**Crystals of three elements: Young's modulus, mean nearest-neighbour distance and transverse speed of sound**

The table lists 16 crystals of three elements together with their Young's modulus, mean nearest-neighbour distance and transverse speed of sound, as calculated with GFN1-xTB in tblite. The mean atomic mass needs no calculation, since the formula fixes it.

| crystal | Young's modulus (GPa) | mean nearest-neighbour distance (Å) | transverse speed of sound (km/s) | mean atomic mass (u) |
|---|---|---|---|---|
| LiW6Se8 (R-3) | 63.1 | 2.54 | 1.553 | 116.1 |
| HfW3Se8 (P1) | 60.5 | 2.54 | 1.607 | 113.5 |
| In8As5P3 (P2) | 48.2 | 2.60 | 1.838 | 86.6 |
| In5As3P2 (Imm2) | 49.4 | 2.59 | 1.866 | 86.1 |
| Si2Ge3Sn (Cmc2_1) | 86.0 | 2.47 | 2.744 | 65.5 |
| Si2Ge3Sn (I-4m2) | 82.6 | 2.48 | 2.667 | 65.5 |
| Be6Te5Se (Cm) | 145.2 | 2.34 | 3.399 | 64.3 |
| ScIn5N6 (P31m) | 73.2 | 2.07 | 2.021 | 58.6 |
| Si3Ge2Sn (Imm2) | 83.2 | 2.46 | 2.824 | 58.0 |
| Al3As2P (Cm) | 82.5 | 2.39 | 3.068 | 43.6 |
| Al4As3N (Pmm2) | 79.3 | 2.19 | 2.801 | 43.3 |
| Al2AsP (P-3m1) | 69.4 | 2.55 | 2.558 | 40.0 |
| Si21Ge2Sn (Cmm2) | 84.3 | 2.41 | 3.578 | 35.6 |
| Ti3CN2 (Cmcm) | 308.7 | 2.09 | 4.709 | 30.6 |
| Ti3CN2 (C2/c) | 305.0 | 2.09 | 4.676 | 30.6 |
| B5As2P3 (R3m) | 313.0 | 1.99 | 5.792 | 29.7 |

On the whole, the Young's modulus follows the transverse speed of sound upward, although some crystals may not fit the trend. Compare Al3As2P with Si2Ge3Sn (Cmc2_1). The transverse speed of sound is higher for Al3As2P (3.068 km/s against 2.744 km/s), but the Young's modulus of Al3As2P is lower (82.5 GPa against 86.0 GPa). The mean transverse speed of sound is 1.908 km/s among the 3 crystals that contain indium and 3.229 km/s among those that don't.